**Mean nearest-neighbour distance, work function and density of states near the Fermi level of films with (110) faces**

For 14 films with (110) faces, the table gives the mean nearest-neighbour distance, work function and density of states near the Fermi level as calculated with PBE in VASP.

| crystal | crystal structure | film | mean nearest-neighbour distance (Å) | work function (eV) | DOS within 0.2 eV of the Fermi level (states/eV per atom) |
|---|---|---|---|---|---|
| Pt(110) | fcc | 12.6 Å | 2.73 | 5.342 | 1.905 |
| FeCoB(110) | Fmmm | 5.4 Å | 2.04 | 4.361 | 0.864 |
| Fe2CoAu(110) | Pmmm | 6.5 Å | 2.44 | 4.737 | 0.985 |
| Ni2Ru5(110) | – | 9 Å, Ni at the surface | 2.54 | 4.610 | 1.635 |
| MoAsP(110) | Cmc2_1 | 12.4 Å | 2.38 | 4.922 | 0.511 |
| Nb3W(110) | Fm-3m | 9.2 Å | 2.74 | 4.510 | 1.085 |
| Ni(110) | fcc | 11.2 Å | 2.43 | 4.497 | 1.839 |
| Co2PdPt(110) | Pmmm | 8.7 Å | 2.54 | 5.049 | 1.281 |
| InNi2Sn(110) | Heusler | 9.0 Å | 2.67 | 4.412 | 0.589 |
| RhRe(110) | P4/mmm | 3.8 Å | 2.49 | 4.879 | 1.330 |
| PdSe2(110) | Pa-3 | 8.8 Å | 2.45 | 4.894 | 0.571 |
| Ti2Al3Co5(110) | – | 10 Å, Ti at the surface | 2.45 | 4.629 | 0.880 |
| Ni2AuSn(110) | Heusler | 8.8 Å | 2.64 | 4.732 | 0.652 |
| Al2PtRh(110) | P4/mmm | 4.4 Å | 2.56 | 4.869 | 0.521 |

No clear connection between the mean nearest-neighbour distance and the density of states near the Fermi level can be seen here. The highest density of states near the Fermi level belongs to Pt(110) (1.905 states/eV per atom), the lowest density of states near the Fermi level to MoAsP(110) (0.511 states/eV per atom). For Ni(110), the mean nearest-neighbour distance is 2.43 Å and the density of states near the Fermi level is 1.839 states/eV per atom. For Ti2Al3Co5(110), these are 2.45 Å and 0.880 states/eV per atom. The mean nearest-neighbour distance is nearly the same, the density of states near the Fermi level clearly is not.